Cohesive energies across crystals that contain selenium

This entry collects cohesive energies of 7 crystals that contain selenium. We calculated everything with r2SCAN, using the unnamed code. The mean atomic mass doesn't depend on the calculations at all. It follows from the formula.

```
crystal	mean atomic mass (u)	cohesive energy (eV/atom)
TiSeS (P3m1)	53	4.79
MoSeS (P-3m1)	69	4.55
ZnSe (F-43m)	72	2.85
SnSeS (P3m1)	77	3.36
WSeS (P-3m1)	98	5.23
SnSe (Cmcm)	99	3.32
WSe2 (P-6m2)	114	4.95
```

Sorting by mean atomic mass leaves the cohesive energy column without any clear trend. Of all crystals in the table, WSeS has the highest cohesive energy (5.23 eV/atom) and ZnSe the lowest cohesive energy (2.85 eV/atom).